### Crystals of three elements compared by band gaps

For 18 crystals of three elements the table gives band gaps. The numbers were calculated with evGW@r2SCAN, run in VASP. Before these calculations, the structures had been relaxed with r2SCAN. The mean atomic mass is not a calculated result. It follows directly from the formula.

```json
[
  {"crystal": "LiAlS2", "structure": "P6_3/mmc", "mean atomic mass (u)": 25, "band gap (eV)": 3.86},
  {"crystal": "Ca3V2O8", "structure": "C2/m", "mean atomic mass (u)": 27, "band gap (eV)": 7.01},
  {"crystal": "Li9SbAs2", "structure": "Immm", "mean atomic mass (u)": 28, "band gap (eV)": 1.81},
  {"crystal": "MgZnO2", "structure": "R3m", "mean atomic mass (u)": 30, "band gap (eV)": 4.36},
  {"crystal": "Li9Sb2As", "structure": "Immm", "mean atomic mass (u)": 32, "band gap (eV)": 1.58},
  {"crystal": "Na3AsS4", "structure": "I-42m", "mean atomic mass (u)": 34, "band gap (eV)": 5.29},
  {"crystal": "ZnGeO3", "structure": "R-3", "mean atomic mass (u)": 37, "band gap (eV)": 5.46},
  {"crystal": "MgZnS2", "structure": "R3m", "mean atomic mass (u)": 38, "band gap (eV)": 4.53},
  {"crystal": "GaSbO4", "structure": "C2/m", "mean atomic mass (u)": 43, "band gap (eV)": 4.39},
  {"crystal": "ZnSnO3", "structure": "R-3", "mean atomic mass (u)": 46, "band gap (eV)": 4.04},
  {"crystal": "LaNbO4", "structure": "I4_1/a", "mean atomic mass (u)": 49, "band gap (eV)": 7.03},
  {"crystal": "MgTa2O6", "structure": "C2/m", "mean atomic mass (u)": 54, "band gap (eV)": 7.40},
  {"crystal": "Ga3InP4", "structure": "P-43m", "mean atomic mass (u)": 56, "band gap (eV)": 2.24},
  {"crystal": "HfZnO3", "structure": "R-3", "mean atomic mass (u)": 58, "band gap (eV)": 6.47},
  {"crystal": "LaNbS4", "structure": "I4_1/a", "mean atomic mass (u)": 60, "band gap (eV)": 2.89},
  {"crystal": "Ag3AsS4", "structure": "I-42m", "mean atomic mass (u)": 66, "band gap (eV)": 1.68},
  {"crystal": "HfSnS4", "structure": "P-4m2", "mean atomic mass (u)": 71, "band gap (eV)": 2.39},
  {"crystal": "LaNbSe4", "structure": "I4_1/a", "mean atomic mass (u)": 91, "band gap (eV)": 2.08}
]
```

Looking at band gap, the range runs from 1.58 eV for Li9Sb2As up to 7.40 eV for MgTa2O6. In this table, mean atomic mass and band gap show no clear relation. Down one group, LaNbO4 7.03 eV, LaNbS4 2.89 eV, LaNbSe4 2.08 eV, the band gap decreases each time.